**Mean nearest-neighbour distance and density of crystals that contain gallium**

The values in the following table, the mean nearest-neighbour distance and density of 11 crystals that contain gallium, were obtained from BEEF-vdW calculations in VASP. Only the mean atomic mass is not a calculated result. It is obtained from the formula.

| crystal | structure | mean nearest-neighbour distance (Å) | mean atomic mass (u) | density (g/cm³) |
|---|---|---|---|---|
| Ga2SbP | Pmc2_1 | 2.4776 | 73.05 | 4.8 |
| Ga8Sb7P | P3m1 | 2.6080 | 90.07 | 5.1 |
| Ga4CN2O | I-42m | 1.9791 | 41.86 | 5.6 |
| Ga2CuAgTe2SeS | P1 | 2.4711 | 84.64 | 5.3 |
| GaInAs2 | P-4m2 | 2.5698 | 83.60 | 5.1 |
| GaP | wurtzite | 2.3867 | 50.35 | 4.0 |
| GaAs | zinc blende | 2.5019 | 72.32 | 5.0 |
| GaN | wurtzite | 1.9742 | 41.87 | 5.9 |
| AlGaIn2Se4 | I-42m | 2.6389 | 80.28 | 4.8 |
| GaInAs2 | P3m1 | 2.5588 | 83.60 | 5.1 |
| AlGaIn2S4 | I-42m | 2.4933 | 56.82 | 3.8 |

The mean atomic mass and the mean nearest-neighbour distance largely go together: a higher mean atomic mass usually comes with a larger mean nearest-neighbour distance. One exception is Ga2CuAgTe2SeS, which has a higher mean atomic mass than GaAs (84.64 u against 72.32 u) but a smaller mean nearest-neighbour distance (2.4711 Å against 2.5019 Å). The largest mean nearest-neighbour distance belongs to AlGaIn2Se4 (2.6389 Å) and the smallest to GaN (1.9742 Å).